Calculated shear modulus and bulk modulus for crystals that contain hafnium

Below you will find 14 crystals that contain hafnium. Their shear modulus and bulk modulus were calculated with SevenNet-0, and SevenNet was the program used. Keep in mind that the mean atomic mass needs no calculation of this kind, since the formula already fixes it.

\begin{tabular}{lrrr}
\hline
crystal & mean atomic mass (u) & shear modulus (GPa) & bulk modulus (GPa) \\
\hline
Hf6TiC7 (R-3m) & 86 & 148 & 251 \\
Hf2Ti2NbC3N2 (Imm2) & 61 & 140 & 276 \\
HfW3Mo2N6 (C2/m) & 84 & 125 & 369 \\
ScHfB4 (Immm) & 44 & 91 & 193 \\
Ba4ZrHfSn2O12 (I4/mmm) & 62 & 88 & 147 \\
HfTi2NbO8 (Pmmm) & 41 & 81 & 209 \\
ZrHfPb2O6 (P4/mmm) & 78 & 74 & 162 \\
Hf2TiSnO8 (P2) & 54 & 73 & 181 \\
HfGeO4 (P4/nbm) & 53 & 70 & 237 \\
HfTa5Si3C3 (Cm) & 100 & 68 & 197 \\
ZrHfGe2O6 (P4/mmm) & 51 & 48 & 169 \\
Sr2HfPbO6 (Fm-3m) & 66 & 44 & 134 \\
Li6Hf2Se7 (C2/c) & 63 & 20 & 37 \\
Zr3HfS8 (P-4m2) & 59 & 19 & 116 \\
\hline
\end{tabular}

Next, compare shear modulus and bulk modulus. In this table, a higher shear modulus usually goes along with a higher bulk modulus. Exceptions do occur, such as Ba4ZrHfSn2O12 compared with HfTa5Si3C3. With 88 GPa against 68 GPa, Ba4ZrHfSn2O12 has the higher shear modulus, but its bulk modulus (147 GPa) is lower than that of HfTa5Si3C3 (197 GPa). For a further exception, take ScHfB4 and HfGeO4. You would expect ScHfB4, with the higher shear modulus of 91 GPa against 70 GPa, to follow the trend. Its bulk modulus, however, is lower: 193 GPa for ScHfB4 compared with 237 GPa for HfGeO4. The highest shear modulus belongs to Hf6TiC7, at 148 GPa. At the other end sits Zr3HfS8, whose shear modulus of 19 GPa is the lowest in the table.